**Maximum atomic spin moment, gap between filled and empty levels and outward shift of the neighbours across silicon vacancies, computed values**

This report covers 8 silicon vacancies. Their maximum atomic spin moment, gap between filled and empty levels and outward shift of the neighbours were obtained from PBE calculations carried out with the unnamed code.

| crystal | crystal structure | defect | max. spin moment of an atom (μB) | gap between filled and empty levels (eV) | mean outward shift of neighbours (Å) |
|---|---|---|---|---|---|
| Si5GeN8 | I-4 | Si vacancy (site 1 of 2), cell of 27 atoms | 0.46 | 0.00 | 0.12 |
| ZrHfSi2O8 | Pm | Si vacancy (site 2 of 2), cell of 23 atoms | 1.14 | 0.08 | 0.21 |
| ZnSiO3 | C2/m | Si vacancy, cell of 29 atoms | 0.50 | 0.00 | 0.19 |
| LiCrSi2O6 | C2/c | Si vacancy, cell of 39 atoms | 2.16 | 0.13 | 0.20 |
| Zr2HfTiSi4O16 | C2 | Si vacancy (site 1 of 3), cell of 23 atoms | 0.63 | 0.54 | 0.22 |
| Si3Ge3N8 | Pm | Si vacancy (site 2 of 3), cell of 27 atoms | 0.61 | 0.00 | 0.10 |
| Si3N4 | I-43d | Si vacancy, cell of 27 atoms | 0.41 | 0.00 | 0.14 |
| Mg2SiSnN4 | I-4 | Si vacancy, cell of 39 atoms | 0.61 | 0.17 | 0.43 |

The outward shift of the neighbours and the gap between filled and empty levels broadly move together here. Where the outward shift of the neighbours is larger, the gap between filled and empty levels is mostly larger too. Compare the Si vacancy in ZrHfSi2O8 with the Si vacancy in LiCrSi2O6. Although the Si vacancy in ZrHfSi2O8 has a larger outward shift of the neighbours (0.21 Å versus 0.20 Å), its gap between filled and empty levels is smaller (0.08 eV versus 0.13 eV).